For 6 crystals that contain bromine, the Young's modulus and bulk modulus were obtained from rev-vdW-DF2 calculations carried out with Quantum ESPRESSO 7.5, and the results are collected in the following table.

| crystal | structure | Young's modulus (GPa) | bulk modulus (GPa) |
|---|---|---|---|
| SnBr4 | P-43m | 10 | 6 |
| PBr3 | P6_3 | 11 | 8 |
| PbIBr | P3m1 | 18 | 14 |
| SnIBr | P3m1 | 20 | 16 |
| AuBr | P4_2/ncm | 20 | 18 |
| La2GeBr2 | R-3m | 36 | 25 |

The extremes of the Young's modulus in this set are La2GeBr2, at 36 GPa, and SnBr4, at 10 GPa, the former being the highest and the latter the lowest. As a rule, those crystals whose Young's modulus is higher also have a bulk modulus that is higher.